Crystals that contain aluminium: calculated volume per atom and density

Calculated values only: volume per atom and density of 8 crystals that contain aluminium, obtained with VASP 6.6.1 at the PBEsol level. The column for mean atomic mass is taken from the formula of each crystal.

```
crystal	structure	volume per atom (Å³)	density (g/cm³)	mean atomic mass (u)
AlFeBi2O6	R-3	11.50	8.6	60
Al3Cu	P-3m1	14.76	4.1	36
Al8CoNi4Ag	P2/m	13.45	5.4	44
Al2Cu3	R-3m	13.07	6.2	49
AlCd	CsCl type	19.82	5.8	70
Al5BSb6	P3m1	27.44	4.4	73
Al5CoNi2Pt2	C2/m	12.75	9.1	70
AlB3Sb2As2	Cmm2	18.18	5.2	57
```

Broadly, where the volume per atom is larger, the density is lower. Not every pair fits. AlCd has 19.82 Å³ for the volume per atom and Al3Cu has 14.76 Å³, but the density of AlCd (5.8 g/cm³) is higher than that of Al3Cu (4.1 g/cm³).

Heavier atoms on average (70 u against 36 u) make AlCd denser than Al3Cu, even though each atom in AlCd takes up more room. That follows from density being mean atomic mass divided by volume per atom. The volume per atom ranges from 11.50 Å³ for AlFeBi2O6 to 27.44 Å³ for Al5BSb6.

Some of these crystals exist only on paper. Calculations like these cannot say which ones can be made.